For 15 crystals with the Heusler structure, the lattice parameter a, minimum optical phonon frequency and Fermi velocity given below were calculated with PBEsol using the unnamed code.

| crystal | a (Å) | min. optical phonon at Γ (cm⁻¹) | mean Fermi velocity (×10⁵ m/s) |
|---|---|---|---|
| ZrAlCd2 | 6.79 | 118.55 | 3.89 |
| LuMnRh2 | 6.31 | 151.41 | 3.05 |
| Al2CuAg | 6.16 | 93.83 | 8.96 |
| Ni2ReSn | 6.02 | 128.01 | 2.21 |
| AlCu2Au | 6.01 | 153.73 | 12.37 |
| AlCuRu2 | 5.90 | 154.85 | 3.63 |
| TiNi2Pt | 5.87 | 147.34 | 2.69 |
| Al2NiRh | 5.86 | 168.63 | 4.91 |
| AlNi2W | 5.85 | 152.44 | 4.05 |
| FeRu2Si | 5.84 | 225.61 | 3.19 |
| Al2NiCu | 5.80 | 142.14 | 10.22 |
| MnNi2Ge | 5.72 | 135.41 | 3.99 |
| AlNiCu2 | 5.71 | 175.90 | 7.95 |
| MnGaCo2 | 5.63 | 233.45 | 1.93 |
| LiCo2Ge | 5.52 | 233.36 | 3.58 |

Crystals with a higher minimum optical phonon frequency mostly have a smaller lattice parameter a. For AlCuRu2 and MnNi2Ge, the minimum optical phonon frequency is 154.85 cm⁻¹ and 135.41 cm⁻¹, and the lattice parameter a is 5.90 Å and 5.72 Å. Here the crystal with the higher minimum optical phonon frequency has the larger lattice parameter a, against the tendency. Among these crystals, Al2CuAg has the lowest minimum optical phonon frequency, 93.83 cm⁻¹, while that of MnGaCo2 is highest, 233.45 cm⁻¹.